# Results for films that contain phosphorus: ionisation energy, minimum direct gap and electron affinity

The table lists the ionisation energy, minimum direct gap and electron affinity of 11 films that contain phosphorus, calculated with r2SCAN in VASP 6.6.1. The geometries used here came from an earlier relaxation with PBEsol.

| crystal | crystal structure | film | ionisation energy (eV) | minimum direct gap (eV) | electron affinity (eV) |
|---|---|---|---|---|---|
| Al5As2P3(11-20) | R3m | 5.9 Å | 5.686 | 0.6 | 5.13 |
| In3SbPN(11-20) | P3m1 | 6.1 Å | 4.803 | 0.7 | 4.52 |
| B2PN(11-20) | R3m | 8.7 Å | 4.951 | 1.2 | 4.46 |
| Cd2PCl(11-20) | P3m1 | 8.6 Å | 5.494 | 1.2 | 4.28 |
| In2SbP(110) | – | 8 Å, Sb at the surface | 4.430 | 0.9 | 3.72 |
| GaP(110) | zinc blende | 3.8 Å | 5.795 | 2.4 | 3.70 |
| Al3SbAsP(010) | Cm | 4.1 Å | 5.798 | 2.3 | 3.70 |
| AlGa3As2P2(11-20) | R3m | 3.9 Å | 5.742 | 2.3 | 3.69 |
| Ga2AsP(11-20) | R3m | 3.9 Å | 5.615 | 2.2 | 3.65 |
| Cd2PI(11-20) | R3m | 6.5 Å | 5.549 | 1.9 | 3.60 |
| Na3P(0001) | P6_3/mmc | 4.4 Å | 2.580 | 0.8 | 1.81 |

The smallest minimum direct gap in the table belonged to Al5As2P3(11-20) (0.6 eV), the largest to GaP(110) (2.4 eV). A higher ionisation energy tended to go with a larger minimum direct gap. One exception was Al5As2P3(11-20): its ionisation energy was higher than that of B2PN(11-20) (5.686 eV against 4.951 eV), yet its minimum direct gap was smaller (0.6 eV against 1.2 eV). The mean minimum direct gap was 2.3 eV for the 3 crystals that contain gallium, against 1.2 eV for the rest. Al5As2P3(11-20) and AlGa3As2P2(11-20) had nearly the same ionisation energy, 5.686 eV and 5.742 eV, but clearly different minimum direct gap: 0.6 eV against 2.3 eV.